Entries: 15 point defects in crystals that contain silicon. Columns: change in volume per atom, maximum gap near the Fermi level and distance to the site's neighbours, as calculated with r2SCAN in GPAW.

| crystal | crystal structure | defect | change in volume (%) | max. gap near the Fermi level (eV) | mean distance to neighbours (Å) |
|---|---|---|---|---|---|
| Si3N4 | I-43d | Al-doped, cell of 28 atoms | 1.51 | 4.589 | 1.858 |
| Si4PbC5 | I-4 | 20% N | −0.93 | 2.556 | 1.952 |
| Si2GeN4 | P2_1/m | C-doped, cell of 28 atoms | 1.34 | 2.454 | 1.817 |
| Si3SnO8 | Cmmm | Sb-doped, cell of 24 atoms | 9.16 | 2.213 | 2.062 |
| ZrSiC2 | R3m | Ga-doped, cell of 28 atoms | 1.28 | 1.343 | 2.160 |
| SiC | P6_3mc | Se-doped, cell of 32 atoms | 2.87 | 0.934 | 2.121 |
| Si | diamond | 3.12% P | −0.85 | 0.770 | 2.342 |
| Si4Ge3 | Cm | 6.25% P | −0.48 | 0.697 | 2.399 |
| SiGe2 | Pm | B-doped, cell of 24 atoms | −3.55 | 0.569 | 2.117 |
| Si7Ge | P-43m | Sn-doped, cell of 32 atoms | 1.47 | 0.563 | 2.537 |
| SiGe3 | R3m | Sb-doped, cell of 28 atoms | 1.71 | 0.560 | 2.612 |
| Si5Ge | Cm | 25% Sb | 1.66 | 0.468 | 2.578 |
| SiGe5 | C2/m | Ga-doped, cell of 24 atoms | 0.17 | 0.305 | 2.435 |
| Si7Sn | Amm2 | Al-doped, cell of 32 atoms | −1.12 | 0.244 | 2.415 |
| SiGe | wurtzite | 12.5% As | 0.17 | 0.222 | 2.448 |

The maximum gap near the Fermi level tends to fall as the distance to the site's neighbours rises, with some exceptions. Sn-doped Si7Ge and Al-doped Si7Sn run against this: Sn-doped Si7Ge has the larger distance to the site's neighbours (2.537 Å against 2.415 Å), yet its maximum gap near the Fermi level is larger, 0.563 eV against 0.244 eV.

Likewise, Sb-doped SiGe3 has a larger distance to the site's neighbours than SiGe with 12.5% As (2.612 Å against 2.448 Å) while its maximum gap near the Fermi level (0.560 eV) is larger than that of SiGe with 12.5% As (0.222 eV). Sb-doped SiGe3 has the largest distance to the site's neighbours (2.612 Å), C-doped Si2GeN4 the smallest (1.817 Å).